Calculated distance to the site's neighbours and density of states near the Fermi level for cadmium-doped crystals

Here are 14 cadmium-doped crystals. For each one the table gives the distance to the site's neighbours and density of states near the Fermi level. These are calculated values, from PBEsol runs in GPAW.

| crystal | crystal structure | defect | mean distance to neighbours (Å) | DOS within 0.4 eV of the Fermi level (states/eV per atom) |
|---|---|---|---|---|
| Al6Ag | R-3 | Cd-doped, cell of 28 atoms | 2.90 | 0.386 |
| Al | I4/mmm | Cd-doped, cell of 36 atoms | 2.90 | 0.418 |
| InBi | zinc blende | Cd-doped, cell of 32 atoms | 2.85 | 0.152 |
| TaNbGa6 | P4/mmm | Cd-doped, cell of 32 atoms | 2.84 | 0.203 |
| Li3In | Fm-3m | Cd-doped, cell of 32 atoms | 2.83 | 0.377 |
| Zn | hcp | Cd-doped, cell of 36 atoms | 2.77 | 0.213 |
| Li2GaAu | F-43m | Cd-doped, cell of 32 atoms | 2.73 | 0.297 |
| AlGaBiAs | R3m | Cd-doped, cell of 28 atoms | 2.73 | 0.121 |
| Li8AlGa3Rh4 | P-43m | Cd-doped, cell of 32 atoms | 2.68 | 0.330 |
| SrAl2Si2 | P-3m1 | Cd-doped, cell of 30 atoms | 2.64 | 0.185 |
| LiYCu4 | F-43m | Cd-doped, cell of 24 atoms | 2.60 | 0.498 |
| YGa2 | P6/mmm | Cd-doped, cell of 24 atoms | 2.55 | 0.436 |
| MgAlB4 | Immm | Cd-doped, cell of 24 atoms | 2.52 | 0.169 |
| AlB2 | P6/mmm | Cd-doped, cell of 24 atoms | 2.48 | 0.140 |

Sorting by distance to the site's neighbours does not sort by density of states near the Fermi level. In this set they seem unrelated. For the 4 crystals that contain lithium, the density of states near the Fermi level averages 0.376 states/eV per atom. For all the others it averages 0.242 states/eV per atom.